**Calculated effective electron mass and band gap across crystals of two elements**

Using PBE+D3 in GPAW, we calculated the effective electron mass and band gap of 7 crystals of two elements, and the results are listed below. The structures used here had been relaxed beforehand with a different method, PBE. Unlike the other columns, the mean atomic mass comes straight from the formula rather than from the calculations.

```
crystal  structure  mean atomic mass (u)  electron mass (mₑ)  band gap (eV)
Li3Bi     P6_3/mmc                  57.4                0.28           0.42
SiC         P6_3mc                  20.0                0.36           2.28
Ge3N4         P31c                  39.1                0.24           1.96
Si3N4         P31c                  20.0                0.70           4.68
SiO2          Pbcn                  20.0                0.38           5.05
SnO2          Pbcn                  50.2                0.14           0.75
GeO2          Pbcn                  34.9                0.18           1.28
```

Crystals with a larger effective electron mass tend to have a larger band gap as well, though there are exceptions. Counterexample: Li3Bi, effective electron mass 0.28 mₑ, band gap 0.42 eV, against GeO2, effective electron mass 0.18 mₑ, band gap 1.28 eV. The effective electron mass is larger for Li3Bi, the band gap smaller.

Moving one element down its group gives the series SiO2 0.38 mₑ, GeO2 0.18 mₑ, SnO2 0.14 mₑ. The effective electron mass decreases at each step. The table spans effective electron mass values from 0.14 mₑ for SnO2 up to 0.70 mₑ for Si3N4. Splitting the table, the 3 entries that contain silicon come out at a mean effective electron mass of 0.48 mₑ, compared with 0.21 mₑ for the remainder.